Computed band gap and ionisation energy of films with (100) faces that contain sulfur

The table lists the band gap and ionisation energy of 14 films with (100) faces that contain sulfur, calculated at the r2SCAN level with VASP. All calculations were performed on structures previously relaxed at the PBEsol level.

| crystal | crystal structure | film | band gap (eV) | ionisation energy (eV) |
|---|---|---|---|---|
| Sn2SeS(100) | Pmn2_1 | 6.2 Å | 0.7 | 5.0 |
| VBS4(100) | I-4 | 5.0 Å | 0.8 | 6.1 |
| HfSnS4(100) | P2_1 | 18.6 Å | 0.8 | 6.7 |
| PdSeS(100) | Pca2_1 | 5.8 Å | 0.9 | 5.5 |
| SnPb2S3(100) | Immm | 8.3 Å | 1.3 | 4.5 |
| CuAgS(100) | Cmcm | 7.8 Å | 1.7 | 5.7 |
| Cd2HgSe2S(100) | Imm2 | 4.3 Å | 1.8 | 5.8 |
| Ag2GeS3(100) | Cmc2_1 | 5.8 Å | 1.9 | 5.8 |
| Hf5S2O8(100) | – | 12 Å, S at the surface | 1.9 | 6.8 |
| RbAuS(100) | Cmcm | 16.5 Å | 2.3 | 4.3 |
| Cd5SeS4(100) | Imm2 | 4.2 Å | 2.4 | 6.1 |
| Mg3TeSeS(100) | Imm2 | 10.7 Å | 2.6 | 5.7 |
| Y3P3S2O10(100) | – | 10 Å, S at the surface | 3.3 | 5.7 |
| Mg3Se2S(100) | I-4m2 | 8.3 Å | 3.5 | 6.6 |

No consistent trend connects the ionisation energy with the band gap in the present data. Although Cd2HgSe2S(100) and Y3P3S2O10(100) have nearly the same ionisation energy (5.8 eV and 5.7 eV), their band gap differs clearly, at 1.8 eV and 3.3 eV. The ionisation energy ranges from 4.3 eV for RbAuS(100) to 6.8 eV for Hf5S2O8(100).